### Crystals that contain boron compared by density and formation energy

This table covers 14 crystals that contain boron. For each, it gives the density and formation energy, calculated with PET-OMat-S in UPET 0.3.1.

| crystal | density (g/cm³) | formation energy (eV/atom) |
|---|---|---|
| B3SbAsN (P3m1) | 5.2 | 0.497 |
| GaIn2BBi4 (P3m1) | 7.1 | 0.379 |
| Co8BN (P-42m) | 7.7 | 0.370 |
| GaB2Sb3 (P3m1) | 5.8 | 0.356 |
| Ga3BSb4 (R3m) | 5.4 | 0.108 |
| AgBS2 (R3m) | 4.6 | 0.032 |
| B4AsPN2 (R3m) | 3.9 | -0.078 |
| Ga2InBP4 (P3m1) | 4.1 | -0.109 |
| ScIn3B2N6 (Cm) | 5.7 | -0.195 |
| LuB2C2 (P4/mbm) | 7.5 | -0.479 |
| Zr6SiSnB (P-62c) | 6.6 | -0.516 |
| LaRh2B2C (I4/mmm) | 8.0 | -0.619 |
| Sc3Al3Ga5BN12 (P31m) | 4.4 | -0.967 |
| AlB2N3 (I-4m2) | 3.4 | -1.047 |

We find no clear link between density and formation energy in these crystals. The highest density in the table belongs to LaRh2B2C (8.0 g/cm³). The lowest density belongs to AlB2N3 (3.4 g/cm³).